# Crystals that contain calcium, calculated formation energy, band gap and mean nearest-neighbour distance

Below are calculated values of the formation energy, band gap and mean nearest-neighbour distance for 9 crystals that contain calcium. The method throughout was r2SCAN, run in GPAW.

```
crystal,formation energy (eV/atom),band gap (eV),mean nearest-neighbour distance (Å)
BaCaMgTeO6 (F-43m),-2.4967,3.396,2.109
Ca4I5Br3 (Cm),-2.1518,4.025,3.000
Ca6Bi3Br2Cl (P31m),-1.5428,1.466,2.976
Ca2AgSb (Heusler),-0.7622,0.000,3.262
CaH2 (rutile),-0.5442,3.316,2.237
CaSnBi2 (P4/mmm),-0.3634,0.000,3.424
CaAl2 (cubic Laves),-0.3619,0.000,2.988
Ca2AuN (Heusler),-0.3180,0.474,2.909
CaGe2 (I4/mmm),-0.1920,0.000,2.529
```

For formation energy, the extremes are CaGe2 at -0.1920 eV/atom and BaCaMgTeO6 at -2.4967 eV/atom, the former being the highest and the latter the lowest in the set. By and large, the band gap falls as the formation energy rises. Crystals whose formation energy is higher tend to have a band gap that is smaller. Compare Ca2AuN and Ca2AgSb. Although Ca2AuN has the higher formation energy (-0.3180 eV/atom, with -0.7622 eV/atom for Ca2AgSb), its band gap is larger, at 0.474 eV against 0.000 eV.